## Computed surface energy, electron affinity and ionisation energy for films that contain oxygen

For 7 films that contain oxygen, the surface energy, electron affinity and ionisation energy were calculated with PBEsol, using VASP, and are collected in the table.

```
crystal      crystal structure    film  surface energy (J/m²)  electron affinity (eV)  ionisation energy (eV)
NbAlO4(010)               Pnc2   9.2 Å                   1.89                    4.48                   7.317
ZrTiO4(100)               C2/m  12.2 Å                   0.90                    3.82                   7.190
MgGeO3(001)               C2/c   7.6 Å                   1.37                    4.70                   6.604
HfTiO4(100)               Pmma   5.8 Å                   0.94                    4.25                   6.526
Ti2N2O(110)             Cmc2_1  10.3 Å                   1.21                    2.59                   4.741
MgVO3(110)                Cmcm   4.7 Å                   1.20                    3.50                   4.649
La3YO6(010)                 Cm   7.7 Å                   1.05                    1.26                   4.189
```

At the top of the range in electron affinity stands MgGeO3(001) with 4.70 eV. At the bottom stands La3YO6(010) with 1.26 eV. In general, the electron affinity is larger where the ionisation energy is higher. One exception is given by NbAlO4(010) and MgGeO3(001), with values of ionisation energy of 7.317 eV and 6.604 eV and values of electron affinity of 4.48 eV and 4.70 eV. Here the crystal with the higher ionisation energy, NbAlO4(010), has the smaller electron affinity.